## The surface energy and work function of films with (110) faces

This table gives calculated surface energy and work function for 14 films with (110) faces. The method is PBEsol, and the program is Quantum ESPRESSO 7.5.

| crystal | crystal structure | film | surface energy (J/m²) | work function (eV) |
|---|---|---|---|---|
| Sr(110) | bcc | 9.9 Å | 0.40 | 2.527 |
| CaCd(110) | CsCl type | 8.0 Å | 0.72 | 3.255 |
| LaSb2(110) | Cmce | 8.9 Å | 0.94 | 3.619 |
| YZnPt(110) | I4mm | 5.0 Å | 0.96 | 3.281 |
| NiPdSi2(110) | P4mm | 6.8 Å | 1.07 | 4.868 |
| ReTe2(110) | Pa-3 | 6.9 Å | 1.15 | 4.559 |
| LaZn2(110) | Imma | 5.9 Å | 1.22 | 3.326 |
| Ni3Sn4(110) | C2/m | 7.6 Å | 1.27 | 4.537 |
| CuAu(110) | P4/mmm | 12.0 Å | 1.45 | 4.949 |
| AuPt(110) | P4/mmm | 7.9 Å | 1.70 | 5.647 |
| ZrHfC2(110) | P4/mmm | 9.3 Å | 1.91 | 4.101 |
| NiH(110) | rock salt | 3.9 Å | 2.11 | 4.510 |
| BeCo(110) | CsCl type | 14.5 Å | 3.08 | 5.073 |
| IrRu(110) | P4/mmm | 5.7 Å | 3.57 | 5.250 |

As a rule, though not without exceptions, a higher surface energy goes with a larger work function in this table. The tendency does not hold for ZrHfC2(110) and NiPdSi2(110). The surface energy of ZrHfC2(110) is higher (1.91 J/m² against 1.07 J/m²), but its work function is smaller (4.101 eV against 4.868 eV).

NiH(110) and CuAu(110) also break the trend. The surface energy of NiH(110) is higher (2.11 J/m² vs. 1.45 J/m²), but its work function is smaller (4.510 eV vs. 4.949 eV). The work function ranges from 2.527 eV for Sr(110) to 5.647 eV for AuPt(110).